The table lists the mean nearest-neighbour distance and minimum optical phonon frequency of 10 crystals that contain magnesium, which we calculate with PET-OMat-S in UPET.

| crystal | mean nearest-neighbour distance (Å) | min. optical phonon at Γ (cm⁻¹) |
|---|---|---|
| Mg4PbBi2P2 (P4/mmm) | 2.7365 | -58.30 |
| Mg3NCl3 (Pm-3m) | 2.4647 | -162.62 |
| Mg3CdSi2Ge2N8 (P1) | 1.8763 | 125.21 |
| MgIn2Si2 (P4mm) | 2.7137 | -28.10 |
| Ba2MgHgO4 (P4/mmm) | 2.1984 | -25.19 |
| MgCd3Hg3Te7 (R3m) | 2.8638 | 14.36 |
| Mg3Cd3As4 (P-42m) | 2.7256 | -56.63 |
| Y4MgScOs2 (R-3m) | 3.0473 | -59.96 |
| MgCoO2 (P4/mmm) | 1.9882 | -244.62 |
| Mg2SnSe2S (I4mm) | 2.6617 | -84.82 |

The largest value of the mean nearest-neighbour distance belongs to Y4MgScOs2 (3.0473 Å) and the smallest to Mg3CdSi2Ge2N8 (1.8763 Å). Comparing the minimum optical phonon frequency with the mean nearest-neighbour distance, we see no consistent pattern.

The table reports phonon frequencies, and negative values in it denote imaginary frequencies. These indicate that the crystal is not stable in the structure we compute.